Computed mean nearest-neighbour distance, Fermi velocity and density of states near the Fermi level in crystals of two elements

Using VASP with PBEsol, I calculated the mean nearest-neighbour distance, Fermi velocity and density of states near the Fermi level of 12 crystals of two elements, as listed below.

| crystal | mean nearest-neighbour distance (Å) | mean Fermi velocity (×10⁵ m/s) | DOS within 0.2 eV of the Fermi level (states/eV per atom) |
|---|---|---|---|
| InAg3 (I4/mmm) | 2.905 | 12.688 | 0.290 |
| PbS (CsCl type) | 3.100 | 5.124 | 0.339 |
| LiBi (CsCl type) | 3.086 | 14.265 | 0.340 |
| Ga3Ag (Cmmm) | 2.870 | 11.338 | 0.356 |
| Nb2N (CdI2 type) | 2.151 | 6.328 | 0.370 |
| MgHg (R-3m) | 2.946 | 11.318 | 0.378 |
| MnBe3 (Cu3Au type) | 2.281 | 3.205 | 0.471 |
| SrHg (Cmcm) | 3.268 | 3.530 | 0.936 |
| Sc2V (P-6m2) | 2.808 | 2.503 | 1.113 |
| MnFe (CsCl type) | 2.401 | 3.124 | 1.137 |
| MnMo (CsCl type) | 2.558 | 3.371 | 1.464 |
| TbBi (rock salt) | 3.139 | 0.433 | 3.817 |

The lowest density of states near the Fermi level belonged to InAg3 (0.290 states/eV per atom) and the highest density of states near the Fermi level to TbBi (3.817 states/eV per atom). Crystals with a higher Fermi velocity mostly had a lower density of states near the Fermi level. Ga3Ag and PbS did not fit this. The Fermi velocity of Ga3Ag was higher (11.338 ×10⁵ m/s against 5.124 ×10⁵ m/s), but its density of states near the Fermi level was higher, 0.356 states/eV per atom against 0.339 states/eV per atom. The comparison of MnMo with Sc2V was one more case that did not follow the trend. The Fermi velocity was higher for MnMo, at 3.371 ×10⁵ m/s compared with 2.503 ×10⁵ m/s for Sc2V, yet the density of states near the Fermi level of MnMo was higher, at 1.464 states/eV per atom compared with 1.113 states/eV per atom.